### Computed degree of spin polarisation near the Fermi level, density of states near the Fermi level and net spin moment per atom of crystals that contain iron

This table gives the degree of spin polarisation near the Fermi level, density of states near the Fermi level and net spin moment per atom of 7 crystals that contain iron. The values are results of calculations with r2SCAN in VASP 6.6.1. A prior relaxation with PBE provided the crystal structures.

| crystal | degree of spin polarisation (%) | DOS within 0.2 eV of the Fermi level (states/eV per atom) | net moment per atom (μB) |
|---|---|---|---|
| Ba2NbFeO6 (Pmm2) | 63.1 | 0.14 | 0.5 |
| FeAuSi2 (Pmn2_1) | 46.1 | 0.22 | 0.3 |
| FeB (Pnma) | 43.2 | 0.57 | 1.0 |
| FeCoPt (I4mm) | 54.8 | 0.59 | 1.8 |
| Fe2Ni3Pt3 (P-4m2) | 48.7 | 0.60 | 1.3 |
| FeMoBiP (Pm) | 10.8 | 0.78 | 0.5 |
| Fe2TeSe (P-6m2) | 40.4 | 0.87 | 1.4 |

The degree of spin polarisation near the Fermi level and the density of states near the Fermi level tend to move in opposite directions. Where the degree of spin polarisation near the Fermi level is higher, the density of states near the Fermi level is mostly lower. Compare FeCoPt and FeAuSi2. The degree of spin polarisation near the Fermi level of FeCoPt is higher, at 54.8 % against 46.1 %. Yet its density of states near the Fermi level is higher: 0.59 states/eV per atom against 0.22 states/eV per atom. Of all entries, Fe2TeSe has the highest density of states near the Fermi level (0.87 states/eV per atom). At the other end stands Ba2NbFeO6, with 0.14 states/eV per atom.